Table of change in volume per atom, distance to the site's neighbours and maximum atomic spin moment for silicon-doped crystals

Each row gives change in volume per atom, distance to the site's neighbours and maximum atomic spin moment for one of 7 silicon-doped crystals. The numbers were calculated with PBE, using GPAW.

```
crystal   crystal structure                      defect  change in volume (%)  mean distance to neighbours (Å)  max. spin moment of an atom (μB)
LiP5                 Pna2_1  Si-doped, cell of 24 atoms                  0.56                             2.32                              0.20
Y3BePS4               P-43m  Si-doped, cell of 36 atoms                  0.40                             2.99                              0.13
KAs4ClO6             P6/mmm  Si-doped, cell of 36 atoms                 -0.51                             1.67                              0.26
AlFe              CsCl type  Si-doped, cell of 32 atoms                 -0.65                             2.40                              1.00
VGe3                  Pm-3n  Si-doped, cell of 32 atoms                 -0.70                             2.92                              1.47
V3Al                  Pm-3n  Si-doped, cell of 32 atoms                 -0.80                             2.62                              0.15
K3SbSe4                 R3c  Si-doped, cell of 32 atoms                 -0.92                             2.30                              0.13
```

The table shows no clear link between change in volume per atom and maximum atomic spin moment.